Calculated mean nearest-neighbour distance, density and formation energy for crystals of space group R-3m

For 12 crystals of space group R-3m, the mean nearest-neighbour distance, density and formation energy given below were obtained from rVV10 calculations performed in VASP.

\begin{tabular}{lrrr}
\hline
crystal & mean nearest-neighbour distance (Å) & density (g/cm³) & formation energy (eV/atom) \\
\hline
Sb2As2S3 & 2.712 & 4.76 & -0.081 \\
Ge3SnI8 & 3.085 & 4.89 & -0.746 \\
GeSn3I8 & 3.147 & 4.91 & -0.828 \\
Sb2TeSe2 & 2.947 & 5.81 & -0.185 \\
SnSb2Te4 & 3.130 & 6.04 & -0.179 \\
PbSb2Te2S2 & 3.006 & 6.06 & -0.352 \\
GeSnN2 & 2.342 & 6.67 & 0.481 \\
Zn3CdO4 & 2.211 & 6.92 & -1.365 \\
Ta2Si4C5 & 1.972 & 6.95 & 0.022 \\
Ta2Al3Cu & 2.639 & 9.19 & -0.366 \\
Ta2Al3Ni & 2.621 & 9.25 & -0.475 \\
Ta2Al3Pt & 2.678 & 11.08 & -0.578 \\
\hline
\end{tabular}

With 0.481 eV/atom, GeSnN2 shows the highest formation energy of the crystals listed, whereas Zn3CdO4 shows the lowest formation energy, -1.365 eV/atom. No clear relation between formation energy and mean nearest-neighbour distance is apparent in this table.